Computed minimum optical phonon frequency and band gap across crystals that contain caesium

What follows is a table of minimum optical phonon frequency and band gap for 19 crystals that contain caesium, computed with PBEsol in the unnamed plane-wave code.

```json
[
  {"crystal": "Cs5RbF6 (P-3m1)", "min. optical phonon at Γ (cm⁻¹)": 26.04, "band gap (eV)": 5.410},
  {"crystal": "CsMgBr3 (P6_3/mmc)", "min. optical phonon at Γ (cm⁻¹)": 28.95, "band gap (eV)": 4.087},
  {"crystal": "CsCN (Amm2)", "min. optical phonon at Γ (cm⁻¹)": 57.35, "band gap (eV)": 3.993},
  {"crystal": "CsBaI3 (cubic perovskite)", "min. optical phonon at Γ (cm⁻¹)": -29.39, "band gap (eV)": 3.509},
  {"crystal": "Cs2ScAgCl6 (Fm-3m)", "min. optical phonon at Γ (cm⁻¹)": 41.59, "band gap (eV)": 3.181},
  {"crystal": "CsCdBr3 (P6_3/mmc)", "min. optical phonon at Γ (cm⁻¹)": 20.50, "band gap (eV)": 2.853},
  {"crystal": "CsAgMoS4 (F-43m)", "min. optical phonon at Γ (cm⁻¹)": -77.26, "band gap (eV)": 1.802},
  {"crystal": "CsLiMoS4 (F-43m)", "min. optical phonon at Γ (cm⁻¹)": -63.84, "band gap (eV)": 1.533},
  {"crystal": "CsY2CuS4 (Cmcm)", "min. optical phonon at Γ (cm⁻¹)": 52.34, "band gap (eV)": 0.938},
  {"crystal": "Cs2O (R-3m)", "min. optical phonon at Γ (cm⁻¹)": 49.56, "band gap (eV)": 0.929},
  {"crystal": "Cs2InAgCl6 (Fm-3m)", "min. optical phonon at Γ (cm⁻¹)": 35.28, "band gap (eV)": 0.788},
  {"crystal": "CsRbOs4O12 (I-4m2)", "min. optical phonon at Γ (cm⁻¹)": -70.42, "band gap (eV)": 0.000},
  {"crystal": "Cs2HgGeCl6 (Amm2)", "min. optical phonon at Γ (cm⁻¹)": 33.70, "band gap (eV)": 0.000},
  {"crystal": "CsHgMoS4 (F-43m)", "min. optical phonon at Γ (cm⁻¹)": -98.07, "band gap (eV)": 0.000},
  {"crystal": "Cs2AgPdF6 (Fm-3m)", "min. optical phonon at Γ (cm⁻¹)": -163.93, "band gap (eV)": 0.000},
  {"crystal": "Cs2NF (Imm2)", "min. optical phonon at Γ (cm⁻¹)": -140.14, "band gap (eV)": 0.000},
  {"crystal": "CsO2 (I4/mmm)", "min. optical phonon at Γ (cm⁻¹)": 127.85, "band gap (eV)": 0.000},
  {"crystal": "CsCd4P3 (R-3m)", "min. optical phonon at Γ (cm⁻¹)": 37.13, "band gap (eV)": 0.000},
  {"crystal": "CsTi2PC (P4mm)", "min. optical phonon at Γ (cm⁻¹)": 55.14, "band gap (eV)": 0.000}
]
```

No clear trend links band gap to minimum optical phonon frequency in this set. One thing to check in the table is the sign of the phonon frequencies. A negative frequency here is really an imaginary one, which indicates that the structure is not stable in this form.